**Calculated density, formation energy and elastic constant C11 of crystals of space group I4/mcm**

The table below lists the density, formation energy and elastic constant C11 of 16 crystals of space group I4/mcm, calculated with PBEsol in VASP 6.6.1.

| crystal | density (g/cm³) | formation energy (eV/atom) | C11 (GPa) |
|---|---|---|---|
| CuIr2 | 18.427 | 0.43 | 337.05 |
| Ta2Co | 15.478 | -0.27 | 369.90 |
| Ta2Be | 14.191 | -0.15 | 329.74 |
| Ta2Si | 13.633 | -0.60 | 355.04 |
| Hf2Rh | 13.537 | -0.58 | 183.93 |
| In2Ir | 11.876 | -0.16 | 160.99 |
| CoMo2 | 10.206 | 0.00 | 428.42 |
| GaTlTe2 | 7.457 | -0.33 | 43.02 |
| Zr2Fe | 7.344 | -0.18 | 185.71 |
| InTlSe2 | 7.290 | -0.49 | 46.32 |
| GaTlSe2 | 7.100 | -0.53 | 49.57 |
| InTe | 6.574 | -0.25 | 40.27 |
| AlTlSe2 | 6.397 | -0.71 | 50.40 |
| Sc2Fe | 4.532 | -0.09 | 140.84 |
| Al5Cu | 3.401 | -0.03 | 138.04 |
| K3CdH5 | 2.383 | -0.19 | 27.86 |

- Among the crystals in the table, CoMo2 has the highest elastic constant C11, at 428.42 GPa, and K3CdH5 has the lowest elastic constant C11, at 27.86 GPa.
- In the majority of cases, the crystals of higher density are also those of higher elastic constant C11.
- GaTlTe2 and Sc2Fe go against this tendency. GaTlTe2 has the higher density of the two (7.457 g/cm³ against 4.532 g/cm³). Yet its elastic constant C11 is lower: 43.02 GPa against 140.84 GPa.